**Calculated effective electron mass and band gap for crystals of 5 elements**

The table lists the effective electron mass and band gap of 16 crystals of 5 elements, calculated with SCAN in VASP. The geometries entering these calculations had been relaxed with r2SCAN. The mean atomic mass is not a calculated result but follows directly from the chemical formula.

| crystal | structure | mean atomic mass (u) | electron mass (mₑ) | band gap (eV) |
|---|---|---|---|---|
| Al2GaIn2B3P8 | Pm | 39.6 | 0.49 | 0.72 |
| AlGaInBP4 | Pm | 43.3 | 0.46 | 0.94 |
| Al5GaSbAs3P2 | Cm | 51.1 | 0.32 | 1.16 |
| KBe2BH2O3 | R32 | 13.1 | 0.73 | 5.22 |
| Ge3Sb2Te3Se2S | Cm | 94.0 | 0.14 | 0.42 |
| Al2Ga3In2BP8 | Pm | 47.0 | 0.34 | 1.06 |
| AlInAg2W4O16 | P2 | 56.2 | 3.11 | 2.28 |
| SnH5CI3N2 | Amm2 | 45.4 | 0.23 | 0.94 |
| LaTiAlPbO6 | P4/nmm | 51.7 | 0.65 | 2.00 |
| SnP2H5CI3 | Amm2 | 48.2 | 0.32 | 1.24 |
| KBe2BCl2O3 | R32 | 20.8 | 0.49 | 6.29 |
| LaYScAlO6 | R3 | 39.6 | 1.89 | 5.09 |
| Al2GaIn5Sb2P6 | Fmm2 | 70.4 | 0.08 | 0.56 |
| ZrHfSnPb3O9 | Pm | 76.9 | 0.37 | 3.10 |
| TiSi2Ge4SnO16 | Pmm2 | 32.1 | 1.31 | 2.19 |
| Al2Ga5InSb2P6 | Fmm2 | 59.2 | 0.13 | 0.87 |

Crystals with a larger band gap tend to have a larger effective electron mass as well. Al5GaSbAs3P2 departs from this trend. Its band gap is larger than that of Al2GaIn2B3P8 (1.16 eV against 0.72 eV), yet its effective electron mass is smaller (0.32 mₑ against 0.49 mₑ). The comparison of KBe2BCl2O3 with AlInAg2W4O16 gives another counterexample. Of the two, KBe2BCl2O3 has the larger band gap, 6.29 eV against 2.28 eV. Its effective electron mass, however, is smaller than that of AlInAg2W4O16, 0.49 mₑ against 3.11 mₑ.